### Volumes per atom: calculated values for crystals that contain indium

For 12 crystals that contain indium, the volumes per atom were calculated with SevenNet-l3i5+D3(BJ) in SevenNet. The results are listed in the table below. The mean atomic masses are determined by the formulas, not by the calculations.

| crystal | mean atomic mass (u) | volume per atom (Å³) |
|---|---|---|
| YAl2InO6 (R3) | 35.4 | 11.04 |
| Sc3InN4 (C2/m) | 38.2 | 11.62 |
| YInF6 (P4/mmm) | 39.7 | 19.60 |
| GaInO3 (R32) | 46.5 | 11.45 |
| InCuO2 (P6_3/mmc) | 52.6 | 13.85 |
| GaInS3 (R32) | 56.1 | 20.27 |
| In3SbO6 (R3) | 56.2 | 13.48 |
| Ga3In2As4P (R3m) | 76.9 | 24.56 |
| GaIn2Se2S (Cm) | 81.6 | 27.23 |
| Al2GaIn3Sb6 (Cm) | 99.9 | 31.77 |
| GaIn4Sb5 (I-4) | 113.8 | 33.65 |
| ZnIn2Te4 (I-4) | 115.1 | 32.88 |

There is a general tendency for the volume per atom to be larger where the mean atomic mass is higher. In3SbO6 and YInF6 run against this tendency. Although the mean atomic mass of In3SbO6 is higher, 56.2 u as against 39.7 u, its volume per atom (13.48 Å³) is smaller than that of YInF6 (19.60 Å³). Among the 4 crystals that contain oxygen, the volume per atom averages 12.46 Å³, and among the others it averages 25.20 Å³.